The 11 crystals of three elements below are listed with their bulk modulus, elastic constant C11 and longitudinal speed of sound, computed by SevenNet-l3i5 in SevenNet 0.13.0.

| crystal | structure | bulk modulus (GPa) | C11 (GPa) | longitudinal speed of sound (km/s) |
|---|---|---|---|---|
| MnCd4S5 | P3m1 | 55 | 74 | 4.1 |
| SrRuSe3 | cubic perovskite | 61 | 64 | 3.5 |
| GaInP2 | P-4m2 | 63 | 117 | 5.1 |
| Sc6GaTe2 | P-62m | 72 | 101 | 4.7 |
| ScAlAs2 | P4/mmm | 82 | 126 | 5.1 |
| ZrAlCu2 | Heusler | 134 | 161 | 5.1 |
| NiCu2Ir | P4mm | 148 | 261 | 4.2 |
| Al2Cu2Pt | R3m | 149 | 219 | 4.9 |
| Ni8Si7Ge | R3 | 173 | 227 | 5.7 |
| ScAlO3 | cubic perovskite | 219 | 353 | 9.5 |
| AlNiRu2 | Heusler | 238 | 270 | 5.8 |

Of the crystals listed, ScAlO3 has the highest longitudinal speed of sound (9.5 km/s) and SrRuSe3 the lowest (3.5 km/s). Crystals with a higher bulk modulus tend to have a higher longitudinal speed of sound. The trend does not hold for NiCu2Ir relative to GaInP2: bulk modulus 148 GPa against 63 GPa, longitudinal speed of sound 4.2 km/s against 5.1 km/s. The crystal with the higher bulk modulus thus has the lower longitudinal speed of sound. Mean longitudinal speed of sound: 6.4 km/s for the 3 crystals that contain scandium, 4.8 km/s for the rest.